Cadmium vacancies in crystals that contain sulfur, computed defect formation energy and maximum gap near the Fermi level

The table lists defect formation energy and maximum gap near the Fermi level for 8 cadmium vacancies in crystals that contain sulfur. All values were calculated with r2SCAN in GPAW 26.7.0.

| crystal | crystal structure | defect | defect formation energy (eV) | max. gap near the Fermi level (eV) |
|---|---|---|---|---|
| Cd2SeS | P3m1 | Cd vacancy (next to 3 S and 1 Se), cell of 31 atoms | 4.3 | 1.395 |
| Cd4SeS3 | P3m1 | Cd vacancy (site 3 of 4), cell of 31 atoms | 4.3 | 1.474 |
| Cd4Hg2Se3S3 | Cm | Cd vacancy (site 4 of 4), cell of 23 atoms | 3.9 | 0.837 |
| Cd5Se4S | Imm2 | Cd vacancy (next to 4 Se), cell of 29 atoms | 3.9 | 1.160 |
| Zn3Cd4SeS6 | R3m | Cd vacancy (site 2 of 4), cell of 41 atoms | 4.2 | 1.311 |
| Cd5Te4S | R3m | Cd vacancy (site 4 of 5), cell of 29 atoms | 2.8 | 0.560 |
| Cd3SeS2 | Imm2 | Cd vacancy (next to 2 S and 2 Se), cell of 29 atoms | 3.8 | 1.316 |
| MgCd2S3 | P3m1 | Cd vacancy (site 1 of 2), cell of 23 atoms | 4.6 | 1.837 |

The Cd vacancy in MgCd2S3 has the largest maximum gap near the Fermi level in the table, 1.837 eV. The smallest maximum gap near the Fermi level belongs to the Cd vacancy in Cd5Te4S, with 0.560 eV. A higher defect formation energy mostly goes with a larger maximum gap near the Fermi level. The Cd vacancy in Cd4Hg2Se3S3 does not follow this. Its defect formation energy is higher than that of the Cd vacancy in Cd3SeS2, 3.9 eV against 3.8 eV. Yet its maximum gap near the Fermi level is smaller: 0.837 eV against 1.316 eV. The defects carry no charge. Their energies assume atoms are exchanged with the pure elements.